### Computed formation energy and reflectance at 589 nm for a set of crystals that contain molybdenum

We calculated the formation energy and reflectance at 589 nm of 13 crystals that contain molybdenum with r2SCAN in VASP 6.6.1. The results are collected in the table below.

| crystal | structure | formation energy (eV/atom) | reflectance at 589 nm (%) |
|---|---|---|---|
| BaMoO3 | cubic perovskite | -2.663 | 80.9 |
| Mo3P2 | P4/mbm | -0.259 | 67.3 |
| MoGe2 | P6_222 | -0.057 | 55.1 |
| Mo2Si | P-31m | 0.283 | 55.0 |
| MoSi2 | P6_222 | -0.432 | 54.9 |
| Mo3SiGe5 | C2 | -0.104 | 53.6 |
| Mo3Si4Ge2 | C2 | -0.280 | 53.4 |
| MoSiGe | P3_212 | -0.212 | 53.1 |
| W2Mo4Si3 | C2 | 0.377 | 52.8 |
| Zr2TiMoN2 | Amm2 | -1.183 | 51.8 |
| Ga2Mo3 | P4/mbm | 0.035 | 46.2 |
| Al2Mo3 | P4/mbm | -0.010 | 45.2 |
| Nb2MoO8 | Cmm2 | -2.623 | 20.4 |

Among these crystals, the reflectance at 589 nm ranges from 20.4 % for Nb2MoO8 to 80.9 % for BaMoO3. For these crystals, the formation energy and the reflectance at 589 nm are not related in any obvious way. BaMoO3 and Nb2MoO8 have nearly the same formation energy (-2.663 eV/atom and -2.623 eV/atom), but clearly different reflectances at 589 nm (80.9 % and 20.4 %).